Tabulated are calculated mean nearest-neighbour distance, density and formation energy (PBEsol, the unnamed code) for 19 crystals that contain ruthenium. The mean atomic mass is not a calculated result but follows from the formula.

<table>
<tr><th>crystal</th><th>structure</th><th>mean nearest-neighbour distance (Å)</th><th>density (g/cm³)</th><th>mean atomic mass (u)</th><th>formation energy (eV/atom)</th></tr>
<tr><td>PtRu3</td><td>P-6m2</td><td>2.62</td><td>15.02</td><td>124.57</td><td>0.00</td></tr>
<tr><td>TaFeRu2</td><td>Heusler</td><td>2.64</td><td>12.82</td><td>109.73</td><td>-0.14</td></tr>
<tr><td>Pt2Ru2SiGe</td><td>R3m</td><td>2.43</td><td>12.56</td><td>115.50</td><td>-0.32</td></tr>
<tr><td>TaAlRu2</td><td>P4/mmm</td><td>2.65</td><td>11.84</td><td>102.52</td><td>-0.65</td></tr>
<tr><td>ScTaRu2</td><td>Heusler</td><td>2.72</td><td>11.44</td><td>107.01</td><td>-0.60</td></tr>
<tr><td>AlRuWC</td><td>P-6m2</td><td>2.23</td><td>11.11</td><td>80.98</td><td>0.04</td></tr>
<tr><td>TaNbRuN3</td><td>Amm2</td><td>2.15</td><td>10.92</td><td>69.49</td><td>-0.69</td></tr>
<tr><td>Ti4NbRu5</td><td>P4/m</td><td>2.64</td><td>9.11</td><td>78.97</td><td>-0.65</td></tr>
<tr><td>LaCeRu2Sn2</td><td>P-6m2</td><td>2.87</td><td>9.11</td><td>119.76</td><td>-0.39</td></tr>
<tr><td>ZrNb2Ru2N5</td><td>Imm2</td><td>2.14</td><td>8.85</td><td>54.92</td><td>-0.68</td></tr>
<tr><td>Ba2RuSnO6</td><td>P4/mmm</td><td>2.17</td><td>7.40</td><td>59.04</td><td>-2.06</td></tr>
<tr><td>RuMo3Si4</td><td>P-6m2</td><td>2.47</td><td>7.38</td><td>62.66</td><td>-0.44</td></tr>
<tr><td>Ba2RuSnO6</td><td>Fm-3m</td><td>2.18</td><td>7.34</td><td>59.04</td><td>-2.02</td></tr>
<tr><td>La2AlRuO6</td><td>P4/mmm</td><td>2.04</td><td>7.32</td><td>50.19</td><td>-2.73</td></tr>
<tr><td>Co3RuSi4</td><td>R3</td><td>2.31</td><td>7.21</td><td>48.78</td><td>-0.68</td></tr>
<tr><td>BaCaRu2O6</td><td>Pm</td><td>2.09</td><td>6.52</td><td>47.55</td><td>-1.81</td></tr>
<tr><td>CoNiIrRuSi8</td><td>P2/m</td><td>2.32</td><td>6.35</td><td>52.97</td><td>-0.48</td></tr>
<tr><td>CoNiRuSi6</td><td>Imm2</td><td>2.32</td><td>5.35</td><td>43.02</td><td>-0.48</td></tr>
<tr><td>Ti4Al3Ru</td><td>Im-3m</td><td>2.71</td><td>5.08</td><td>46.69</td><td>-0.36</td></tr>
</table>

Where the mean atomic mass is higher, the density is usually higher too. One departure: LaCeRu2Sn2 exceeds TaAlRu2 in mean atomic mass (119.76 u against 102.52 u), while its density of 9.11 g/cm³ is lower than the 11.84 g/cm³ of TaAlRu2. The lower density of LaCeRu2Sn2 relative to TaAlRu2, despite heavier atoms, follows from its larger volume per atom: 21.838 Å³ against 14.374 Å³. Likewise, the higher mean atomic mass of RuMo3Si4 relative to ZrNb2Ru2N5 (62.66 u vs. 54.92 u) coincides with a lower density (7.38 g/cm³ vs. 8.85 g/cm³). Although its atoms are heavier, RuMo3Si4 is the less dense of the two. Its volume per atom is 14.102 Å³, against 10.302 Å³ for ZrNb2Ru2N5. The density is highest for PtRu3, at 15.02 g/cm³, and lowest for Ti4Al3Ru, at 5.08 g/cm³. Crystals that contain tantalum (4 in total) average 11.75 g/cm³ in density, the others 8.38 g/cm³.